The bulk modulus, Poisson's ratio, Young's modulus and transverse speed of sound of 15 crystals that contain arsenic were obtained from PET-OMat-S calculations performed with UPET and are collected in the table.

<table>
<tr><th>crystal</th><th>structure</th><th>bulk modulus (GPa)</th><th>Poisson's ratio</th><th>Young's modulus (GPa)</th><th>transverse speed of sound (km/s)</th></tr>
<tr><td>Nb3AsP2</td><td>Cc</td><td>175</td><td>0.263</td><td>249.32</td><td>3.79</td></tr>
<tr><td>TaNbAs2</td><td>Cm</td><td>168</td><td>0.273</td><td>228.93</td><td>3.01</td></tr>
<tr><td>Li4Zn4AsP3</td><td>P-43m</td><td>57</td><td>0.137</td><td>123.68</td><td>3.74</td></tr>
<tr><td>GaBSbAs</td><td>R3m</td><td>74</td><td>0.233</td><td>118.70</td><td>2.96</td></tr>
<tr><td>BeGeAs2</td><td>I-42d</td><td>67</td><td>0.206</td><td>117.95</td><td>3.21</td></tr>
<tr><td>Ga2BSbAs2</td><td>P3m1</td><td>68</td><td>0.227</td><td>111.30</td><td>2.92</td></tr>
<tr><td>AlGa5As5N</td><td>Pm</td><td>69</td><td>0.247</td><td>104.13</td><td>2.89</td></tr>
<tr><td>Al2Ga4As5N</td><td>Pm</td><td>69</td><td>0.253</td><td>102.36</td><td>2.93</td></tr>
<tr><td>Ga2In2AsP3</td><td>Amm2</td><td>61</td><td>0.260</td><td>88.48</td><td>2.77</td></tr>
<tr><td>PdAs2</td><td>C2/c</td><td>75</td><td>0.307</td><td>87.08</td><td>2.20</td></tr>
<tr><td>AlIn2AsP2</td><td>I-4m2</td><td>62</td><td>0.274</td><td>83.95</td><td>2.77</td></tr>
<tr><td>In3As2N</td><td>I-4m2</td><td>62</td><td>0.301</td><td>74.05</td><td>2.22</td></tr>
<tr><td>BaFeCuAs2</td><td>I-4m2</td><td>48</td><td>0.257</td><td>69.53</td><td>2.08</td></tr>
<tr><td>In8SbAs2P5</td><td>R3m</td><td>51</td><td>0.287</td><td>65.06</td><td>2.27</td></tr>
<tr><td>Al3AgAsPTe2</td><td>I2_12_12_1</td><td>55</td><td>0.380</td><td>39.25</td><td>1.81</td></tr>
</table>

The highest Young's modulus in the table is found for Nb3AsP2 (249.32 GPa), and the lowest for Al3AgAsPTe2 (39.25 GPa). The transverse speed of sound and the Young's modulus are found to rise together in most cases. In8SbAs2P5 goes against this: its transverse speed of sound is higher than that of PdAs2 (2.27 km/s against 2.20 km/s), yet its Young's modulus is lower (65.06 GPa against 87.08 GPa).